This table covers 6 crystals of space group R-3m. Its columns give the density, volume per atom and net spin moment per atom, computed with optB88-vdW using SIESTA 5.4.2.

| crystal | density (g/cm³) | volume per atom (Å³) | net moment per atom (μB) |
|---|---|---|---|
| CoNi | 9.0 | 10.8 | 1.12 |
| CoCl2 | 3.5 | 20.5 | 1.00 |
| MnCl2 | 3.1 | 22.6 | 1.67 |
| MnBi2S4 | 5.9 | 24.1 | 0.71 |
| MnBi2Se4 | 6.9 | 27.3 | 0.71 |
| MnBi2Te4 | 7.1 | 32.9 | 0.71 |

Put the net spin moment per atom next to the volume per atom. Where the net spin moment per atom is larger, the volume per atom is mostly smaller. MnCl2 and CoNi break the pattern. The net spin moment per atom of MnCl2 is larger: 1.67 μB against 1.12 μB. But its volume per atom is larger: 22.6 Å³ against 10.8 Å³. Look at the 3 crystals that contain bismuth. On average their net spin moment per atom is 0.71 μB. For the rest it is 1.26 μB.